# Calculation results for crystals with the diamond structure, shortest interatomic distance, density and volume per atom

Below are 9 crystals with the diamond structure. For each, the shortest interatomic distance, density and volume per atom were calculated. The calculations used PBE in the unnamed plane-wave code.

\begin{tabular}{lrrr}
\hline
crystal & shortest distance (Å) & density (g/cm³) & volume per atom (Å³) \\
\hline
Cu & 2.32 & 5.5 & 19.17 \\
Ge & 2.50 & 5.0 & 23.91 \\
Pt & 2.50 & 13.4 & 24.15 \\
Zn & 2.52 & 4.4 & 24.70 \\
W & 2.52 & 12.3 & 24.77 \\
Zr & 2.72 & 4.9 & 31.07 \\
Sn & 2.88 & 5.3 & 36.86 \\
Mg & 2.98 & 1.0 & 40.55 \\
Te & 3.11 & 4.6 & 46.39 \\
\hline
\end{tabular}

The volume per atom tends to follow the shortest interatomic distance. It is mostly larger where the shortest interatomic distance is larger. The volume per atom ranges from 19.17 Å³ for Cu to 46.39 Å³ for Te.